### Sheets that contain sulfur, with calculated electron affinity, ionisation energy and band gap

This table holds calculated electron affinity, ionisation energy and band gap for 13 sheets that contain sulfur. The method was r2SCAN, and the program GPAW. Before these calculations, the structures were relaxed with PBE, which is not the method used here.

```
crystal     electron affinity (eV)  ionisation energy (eV)  band gap (eV)
Al2Ge2S5                       5.4                     5.5           0.15
TiS2                           5.8                     6.1           0.27
Hf2TeSeS2                      4.9                     5.2           0.34
V3ReS8                         5.9                     6.2           0.35
Hf2TiSe2S4                     5.5                     6.1           0.63
Zr2TiSe2S4                     5.5                     6.1           0.68
Ge2Sb2S5                       4.8                     5.7           0.81
ZrPtS4                         5.3                     6.4           1.04
Bi2S3                          5.3                     6.7           1.37
PtSnS4                         5.0                     6.5           1.48
ZrS2                           5.3                     6.8           1.53
HfS2                           5.1                     6.7           1.65
SnS2                           5.2                     7.1           1.90
```

Of all entries, SnS2 has the highest ionisation energy (7.1 eV) and Hf2TeSeS2 the lowest (5.2 eV). In general, the ionisation energy is higher where the band gap is larger. One departure from this concerns Ge2Sb2S5 and V3ReS8. Although the band gap of Ge2Sb2S5 is larger, at 0.81 eV against 0.35 eV, its ionisation energy is lower, at 5.7 eV against 6.2 eV. A mean ionisation energy of 5.8 eV is found for the 3 crystals that contain selenium, and one of 6.4 eV for the others.